Computed effective electron mass and band gap for crystals of three elements

The table below collects the effective electron mass and band gap for 7 crystals of three elements, computed with SCAN in VASP. Before any of these calculations, the crystal structures had been relaxed with PBE, which is another method. Mean atomic mass is different: there is no calculation behind it, just the chemical formula.

| crystal | electron mass (mₑ) | band gap (eV) | mean atomic mass (u) |
|---|---|---|---|
| ScAlSb2 (R3m) | 0.7 | 1.058 | 78.9 |
| MgMnSe2 (P-3m1) | 0.7 | 1.171 | 59.3 |
| PbIF (P4/nmm) | 0.4 | 2.506 | 117.7 |
| Rb4SnO4 (P-1) | 0.4 | 2.577 | 58.3 |
| MgGeN2 (R-3m) | 0.4 | 2.685 | 31.2 |
| ZrSiO4 (F-43m) | 0.7 | 5.364 | 30.6 |
| Si2N2O (Cmc2_1) | 0.4 | 5.376 | 20.0 |

Broadly, crystals with a higher mean atomic mass have a smaller band gap, though not every pair follows this. One exception is PbIF against ScAlSb2: PbIF has the higher mean atomic mass (117.7 u against 78.9 u), yet its band gap is larger, 2.506 eV against 1.058 eV. Of all the crystals here, Si2N2O gives the largest band gap, 5.376 eV, and ScAlSb2 the smallest band gap, 1.058 eV. On average, the 3 crystals that contain oxygen come to a band gap of 4.439 eV, while the remaining crystals average 1.855 eV.